**Calculated ionisation energy, minimum direct gap and electron affinity of films with (001) faces**

The following table contains calculated ionisation energy, minimum direct gap and electron affinity for 14 films with (001) faces. The calculations used HSE06 as implemented in VASP. These calculations used structures relaxed in advance with r2SCAN.

\begin{tabular}{lrrrrr}
\hline
crystal & crystal structure & film & ionisation energy (eV) & minimum direct gap (eV) & electron affinity (eV) \\
\hline
NaIO4(001) & I4\_1/a & 8.8 Å & 9.618 & 4.17 & 5.453 \\
MgH2(001) & rutile & 18.0 Å & 6.142 & 5.00 & 1.650 \\
GeSn(001) & Pmma & 12.3 Å, H-capped & 4.899 & 0.57 & 4.330 \\
ZrTiO4(001) & C2/m & 7.2 Å & 7.203 & 4.65 & 2.727 \\
NaSb(001) & P2\_1/c & 16.4 Å & 3.820 & 1.38 & 2.512 \\
GaAs(001) & Pa-3 & 3.5 Å & 5.908 & 2.62 & 3.530 \\
PtSbAs(001) & P2\_13 & 12.4 Å & 5.098 & 0.31 & 4.787 \\
YWN3(001) & C2/c & 11.6 Å & 6.231 & 2.66 & 3.599 \\
SiSn(001) & Pmma & 18.3 Å, H-capped & 4.521 & 0.70 & 3.822 \\
In2AsP(001) & P2\_13 & 11.1 Å & 5.273 & 1.09 & 4.181 \\
SnSe(001) & rock salt & 9.0 Å & 4.301 & 0.64 & 3.663 \\
PbO2(001) & rutile & 3.4 Å & 9.096 & 2.55 & 6.548 \\
PbSe(001) & rock salt & 12.5 Å & 4.843 & 1.57 & 3.277 \\
BaCeO3(001) & Pnma & 12.4 Å & 6.089 & 4.05 & 2.039 \\
\hline
\end{tabular}

The minimum direct gap is largest for MgH2(001), at 5.00 eV, and smallest for PtSbAs(001), at 0.31 eV. Where the minimum direct gap is larger, the ionisation energy is mostly higher too. NaSb(001) departs from this tendency: its minimum direct gap is larger than that of PtSbAs(001) (1.38 eV against 0.31 eV), yet its ionisation energy is lower (3.820 eV against 5.098 eV). Averaged over the 4 crystals that contain oxygen, the minimum direct gap is 3.85 eV. Over the other crystals it is 1.65 eV.